# Computed defect formation energy and maximum shift of a host atom of aluminium vacancies in crystals that contain phosphorus

For 19 aluminium vacancies in crystals that contain phosphorus, the table gives the defect formation energy and maximum shift of a host atom. The values come from calculations with MACE-MPA-0, carried out in MACE.

```json
[
  {"crystal": "Al3Ga2InP6", "crystal structure": "Cm", "defect": "Al vacancy (site 3 of 3), cell of 35 atoms", "defect formation energy (eV)": 3.4, "max. shift of a host atom (Å)": 2.178},
  {"crystal": "AlPO4", "crystal structure": "I-4", "defect": "Al vacancy, −1% biaxial strain in the (001) plane, cell of 29 atoms", "defect formation energy (eV)": 13.0, "max. shift of a host atom (Å)": 0.952},
  {"crystal": "Al3GaSbAs2P", "crystal structure": "Pm", "defect": "Al vacancy (next to 3 As and 1 Sb), cell of 31 atoms", "defect formation energy (eV)": 2.2, "max. shift of a host atom (Å)": 0.868},
  {"crystal": "Al2GaP3", "crystal structure": "Cm", "defect": "Al vacancy (site 4 of 4), cell of 23 atoms", "defect formation energy (eV)": 3.6, "max. shift of a host atom (Å)": 0.862},
  {"crystal": "Al5As2P3", "crystal structure": "R3m", "defect": "Al vacancy (site 3 of 5), cell of 29 atoms", "defect formation energy (eV)": 3.6, "max. shift of a host atom (Å)": 0.592},
  {"crystal": "Al2Ga2Sb2AsP", "crystal structure": "Pm", "defect": "Al vacancy (next to 1 As and 3 Sb), cell of 31 atoms", "defect formation energy (eV)": 1.4, "max. shift of a host atom (Å)": 0.480},
  {"crystal": "AlIn2As2P", "crystal structure": "Imm2", "defect": "Al vacancy, cell of 29 atoms", "defect formation energy (eV)": 2.9, "max. shift of a host atom (Å)": 0.397},
  {"crystal": "Al8As5P3", "crystal structure": "Cm", "defect": "Al vacancy (site 5 of 8), cell of 31 atoms", "defect formation energy (eV)": 3.8, "max. shift of a host atom (Å)": 0.384},
  {"crystal": "Al2AsP", "crystal structure": "R3m", "defect": "Al vacancy (next to 1 As and 3 P), −1% biaxial strain in the (0001) plane, cell of 27 atoms", "defect formation energy (eV)": 3.7, "max. shift of a host atom (Å)": 0.366},
  {"crystal": "Al7AsP6", "crystal structure": "Cm", "defect": "Al vacancy (site 4 of 7), cell of 41 atoms", "defect formation energy (eV)": 3.5, "max. shift of a host atom (Å)": 0.307},
  {"crystal": "Al2Ga2AsP3", "crystal structure": "Pmm2", "defect": "Al vacancy, cell of 31 atoms", "defect formation energy (eV)": 3.3, "max. shift of a host atom (Å)": 0.294},
  {"crystal": "AlIn3AsP3", "crystal structure": "R3m", "defect": "Al vacancy, cell of 31 atoms", "defect formation energy (eV)": 3.3, "max. shift of a host atom (Å)": 0.284},
  {"crystal": "Al6As5P", "crystal structure": "P3m1", "defect": "Al vacancy (site 1 of 6), cell of 35 atoms", "defect formation energy (eV)": 3.6, "max. shift of a host atom (Å)": 0.276},
  {"crystal": "Al2In3P5", "crystal structure": "Imm2", "defect": "Al vacancy, cell of 29 atoms", "defect formation energy (eV)": 3.8, "max. shift of a host atom (Å)": 0.230},
  {"crystal": "GaAlP2", "crystal structure": "P-4m2", "defect": "Al vacancy, cell of 31 atoms", "defect formation energy (eV)": 3.2, "max. shift of a host atom (Å)": 0.136},
  {"crystal": "AlGa3AsP3", "crystal structure": "P3m1", "defect": "Al vacancy, cell of 31 atoms", "defect formation energy (eV)": 3.8, "max. shift of a host atom (Å)": 0.135},
  {"crystal": "AlIn2AsP2", "crystal structure": "P-3m1", "defect": "Al vacancy, cell of 23 atoms", "defect formation energy (eV)": 2.4, "max. shift of a host atom (Å)": 0.132},
  {"crystal": "Al4AsP3", "crystal structure": "Amm2", "defect": "Al vacancy (next to 4 P), −1.2% biaxial strain in the (001) plane, cell of 31 atoms", "defect formation energy (eV)": 3.8, "max. shift of a host atom (Å)": 0.132},
  {"crystal": "Al2GaAsP2", "crystal structure": "P3m1", "defect": "Al vacancy (next to 4 P), cell of 23 atoms", "defect formation energy (eV)": 3.8, "max. shift of a host atom (Å)": 0.105}
]
```

The maximum shift of a host atom ranges from 0.105 Å for the Al vacancy in Al2GaAsP2 to 2.178 Å for the Al vacancy in Al3Ga2InP6. Within this set, knowing the defect formation energy of a crystal says little about its maximum shift of a host atom. Of the crystals in the table, 14 contain arsenic. Their maximum shift of a host atom averages 0.339 Å, against 0.872 Å for the others. All defects considered here carry no charge. Their energies are given for exchange of atoms with the pure elements.